This table covers 8 crystals of space group I4mm. Its columns show the minimum direct gap and volume per atom. Each value is the result of a calculation with PBE+U, done in Quantum ESPRESSO.

```
crystal    minimum direct gap (eV)  volume per atom (Å³)
BaTiPbO4                       2.6                15.311
BaSrTiO4                       2.6                14.911
BaCaTiO4                       2.5                14.373
Ti2GePbO6                      2.8                14.002
BaTi2PbO6                      2.5                13.941
MgTi2PbO6                      3.1                13.795
CaTi2PbO6                      2.7                13.446
SrTi2PbO6                      2.4                12.677
```

Knowing the minimum direct gap of a crystal in this table tells you little about its volume per atom. At the top for volume per atom stands BaTiPbO4, with 15.311 Å³. At the bottom stands SrTi2PbO6, with 12.677 Å³.